Calculated basal-plane product of resistivity and mean free path, Drude plasma energy and mean nearest-neighbour distance of crystals of three elements

Here are 18 crystals of three elements, each with its basal-plane product of resistivity and mean free path, Drude plasma energy and mean nearest-neighbour distance as calculated with PBE in VASP.

```
crystal	structure	basal-plane product of resistivity and mean free path (×10⁻¹⁶ Ω m²)	Drude plasma energy (eV)	mean nearest-neighbour distance (Å)
LaSnPb2	P4/mmm	10.88	6.3	3.480
Ti2AlRh	P4/mmm	8.07	4.2	2.718
Ti2TaRu3	P4/mmm	12.74	4.1	2.684
V2AlCu	P3m1	9.51	3.7	2.641
CaCuSe2	P4/mmm	13.86	4.5	2.612
Al2NiAg	R3m	8.99	6.1	2.598
NiRhRu	P3m1	4.38	6.9	2.594
LaRhSi3	I4mm	16.49	4.0	2.547
AlCo2Ag	P-6m2	11.73	4.8	2.527
Fe2NiCu	P3m1	7.15	5.5	2.506
CoNi2Pd	R3m	5.15	6.0	2.503
Fe2CoNi	P3m1	7.65	5.2	2.499
HfTi2C3	P-3m1	25.32	3.6	2.211
LaCo2B2	I4/mmm	16.61	3.8	2.205
ZrCrN2	P4/mmm	9.22	5.9	2.204
TaMoN	P3m1	7.37	6.5	2.145
VMo2N3	R32	7.81	5.9	2.134
CaCuO2	P4/mmm	12.70	4.2	2.085
```

The largest basal-plane product of resistivity and mean free path belongs to HfTi2C3 (25.32 ×10⁻¹⁶ Ω m²), the smallest basal-plane product of resistivity and mean free path to NiRhRu (4.38 ×10⁻¹⁶ Ω m²). Crystals with a higher Drude plasma energy tend to have a smaller basal-plane product of resistivity and mean free path. The tendency does not hold for LaSnPb2 and Fe2CoNi. With 6.3 eV, LaSnPb2 has a higher Drude plasma energy than Fe2CoNi (5.2 eV), while its basal-plane product of resistivity and mean free path, 10.88 ×10⁻¹⁶ Ω m², is larger than that of Fe2CoNi (7.65 ×10⁻¹⁶ Ω m²). Another exception is CaCuSe2 compared with V2AlCu. Its Drude plasma energy is higher, 4.5 eV against 3.7 eV. Its basal-plane product of resistivity and mean free path, at 13.86 ×10⁻¹⁶ Ω m², is nonetheless larger than that of V2AlCu, at 9.51 ×10⁻¹⁶ Ω m². Averaged over the 5 crystals that contain nickel, the basal-plane product of resistivity and mean free path is 6.66 ×10⁻¹⁶ Ω m². For the others it is 12.49 ×10⁻¹⁶ Ω m².